The following table brings together 8 crystals of space group Cmcm that contain gallium, with mean nearest-neighbour distance and density of states near the Fermi level for each, as calculated with PBEsol in the program VASP.

| crystal | mean nearest-neighbour distance (Å) | DOS within 0.2 eV of the Fermi level (states/eV per atom) |
|---|---|---|
| YGa | 2.80 | 0.86 |
| CaGa | 2.89 | 0.47 |
| LaGa2Co | 2.59 | 0.96 |
| GaSb | 2.84 | 0.35 |
| Mn3Ga | 2.44 | 1.01 |
| Ga | 2.69 | 0.35 |
| GdGa | 2.81 | 0.84 |
| GaRe3 | 2.62 | 0.55 |

Mn3Ga has the smallest mean nearest-neighbour distance in the table (2.44 Å), and CaGa the largest (2.89 Å). There is a general trend linking the two properties. Crystals whose mean nearest-neighbour distance is larger mostly have a density of states near the Fermi level that is lower. The comparison between YGa and GaRe3 breaks the pattern. The mean nearest-neighbour distance is 2.80 Å for YGa and 2.62 Å for GaRe3, but the density of states near the Fermi level of YGa, 0.86 states/eV per atom, is higher than the 0.55 states/eV per atom found for GaRe3.